The table lists the band gap and electron affinity of 9 single layers, as calculated with rVV10 in the unnamed code.

| crystal | band gap (eV) | electron affinity (eV) |
|---|---|---|
| GeSnBi4S8 | 0.715 | 5.42 |
| Zr2Hf3SeS9 | 1.034 | 5.30 |
| InSe | 1.311 | 4.77 |
| Bi2Se3 | 1.093 | 4.68 |
| PdS2 | 1.176 | 4.54 |
| MoTeSe | 1.220 | 3.93 |
| TiGeO3 | 2.027 | 3.84 |
| MgI2 | 3.491 | 3.00 |
| CaCl2O4 | 2.741 | 2.29 |

The largest band gap in the table is found for MgI2 (3.491 eV), the smallest for GeSnBi4S8 (0.715 eV). Where the band gap is larger, the electron affinity is, as a rule, smaller. This tendency is not followed by InSe and PdS2. Although InSe has the larger band gap (1.311 eV against 1.176 eV), its electron affinity is larger (4.77 eV against 4.54 eV). Averaged over the 3 crystals that contain sulfur, the band gap is 0.975 eV. For the other crystals the average is 1.981 eV.